For each of 10 crystals of the CsCl type that contain rhodium, the file records the density of states near the Fermi level and lattice parameter a as calculated with PBE using GPAW.

```
crystal	DOS within 0.2 eV of the Fermi level (states/eV per atom)	a (Å)
MgRh	0.64	3.13
AlRh	0.29	3.01
RhRu	2.24	3.07
YRh	0.55	3.44
MnRh	0.78	3.04
InRh	0.60	3.24
RhW	1.73	3.13
ZrRh	0.97	3.29
RhGe	1.19	3.08
CuRh	1.23	2.99
```

The values of lattice parameter a span from 2.99 Å (CuRh) up to 3.44 Å (YRh). The lattice parameter a of a crystal here gives little indication of its density of states near the Fermi level. Although their lattice parameter a is almost identical, 3.07 Å for RhRu and 3.08 Å for RhGe, the two differ markedly in density of states near the Fermi level: 2.24 states/eV per atom against 1.19 states/eV per atom.